**Mean nearest-neighbour distance and density for a set of crystals of three elements**

The table lists the mean nearest-neighbour distance and density of 14 crystals of three elements, calculated with MS2 in VASP 6.6.1.

```
crystal          structure  mean nearest-neighbour distance (Å)  density (g/cm³)
Hf2TiC3              P-3m1                               2.2509           10.544
Al3Ni2Pt            P4/mmm                               2.5082            8.685
TiMo3N4              P-6m2                               2.1406            8.223
Ag2AuSn3              Fmm2                               2.8258           10.113
Sr2CrN3                P-1                               2.0484            4.783
HfWN2                  P-6                               2.1057           14.261
AlMo2N3                R32                               2.0838            7.556
In4BiP3              P-43m                               2.6206            5.563
Ta2ZnO6               C2/m                               1.8741            7.890
BaPbO3                Imma                               2.2799            8.199
SnPbO3    cubic perovskite                               2.1990            9.267
Ta6SnSb               Pm-3                               2.6909           15.230
Sc3TlB               Pm-3m                               2.5342            5.669
SiGe2Pb              P-4m2                               2.5094            6.114
```

Highest value of mean nearest-neighbour distance: Ag2AuSn3, 2.8258 Å. Lowest value: Ta2ZnO6, 1.8741 Å. In this table, the mean nearest-neighbour distance and the density show no clear relation. For TiMo3N4, the mean nearest-neighbour distance is 2.1406 Å and the density is 8.223 g/cm³. For HfWN2, these are 2.1057 Å and 14.261 g/cm³. The mean nearest-neighbour distance is nearly the same, the density clearly is not.